Computed density of states near the Fermi level and formation energy for crystals that contain nickel

In Quantum ESPRESSO, with PBE, the density of states near the Fermi level and formation energy were calculated for 11 crystals that contain nickel, and the table reports the results. The column of mean atomic mass needs no calculation, since it follows from the formula.

```
crystal     structure  DOS within 0.2 eV of the Fermi level (states/eV per atom)  formation energy (eV/atom)  mean atomic mass (u)
NiAuSnBi         P3m1                                                      0.509                       -0.11                 145.8
NiPdSn2        P2_1/m                                                      0.352                       -0.34                 100.6
MnNi4Ag3       I4/mmm                                                      0.997                        0.22                  76.7
TiNi3Cu3W        Pmm2                                                      0.861                        0.08                  74.8
Fe2CoNi4Pd       C2/m                                                      0.756                       -0.05                  64.0
Ni4SiGe3           Pm                                                      0.317                       -0.34                  60.1
MnNi4          I4/mmm                                                      1.373                        0.01                  57.9
FeNi        CsCl type                                                      1.594                        0.07                  57.3
NiPdRuSi6        I4mm                                                      0.299                       -0.30                  48.3
Ni3C             R-3c                                                      0.651                        0.01                  47.0
Al5Ni2           R-3m                                                      0.424                       -0.26                  36.0
```

On average, the formation energy is -0.23 eV/atom for the 3 crystals that contain palladium and -0.04 eV/atom for the rest. In general, a higher formation energy goes with a higher density of states near the Fermi level in this table. Compare MnNi4Ag3 and FeNi. Although the formation energy of MnNi4Ag3 is higher (0.22 eV/atom against 0.07 eV/atom), its density of states near the Fermi level (0.997 states/eV per atom) is lower than the 1.594 states/eV per atom of FeNi. Likewise, TiNi3Cu3W has a higher formation energy than MnNi4 (0.08 eV/atom and 0.01 eV/atom, respectively), but the density of states near the Fermi level of TiNi3Cu3W is lower, at 0.861 states/eV per atom against 1.373 states/eV per atom.